The data set covers 6 crystals that contain boron. For each of them the table gives the elastic constant C13, volume per atom and lattice thermal conductivity at 300 K, calculated with PET-OMAD-S in UPET 0.3.1.

```
crystal         C13 (GPa)  volume per atom (Å³)  lattice thermal conductivity at 300 K (W/(m K))
BP (wurtzite)          42                  11.6                                            433.2
BNO4 (I-4)             90                   8.1                                             75.8
BAsO4 (I-4)            42                  11.6                                             44.2
GaInB2N4 (I-4)        189                   8.9                                             32.7
BPS4 (I-4)             30                  18.6                                             15.4
MgSnB2O6 (R-3)         72                   9.6                                             14.7
```

I find the highest elastic constant C13 for GaInB2N4 (189 GPa) and the lowest elastic constant C13 for BPS4 (30 GPa). On the whole, a larger volume per atom goes with a lower elastic constant C13 in this table. This does not hold for GaInB2N4 and BNO4: GaInB2N4 has the larger volume per atom of the two, 8.9 Å³ against 8.1 Å³, and still the higher elastic constant C13, 189 GPa against 90 GPa.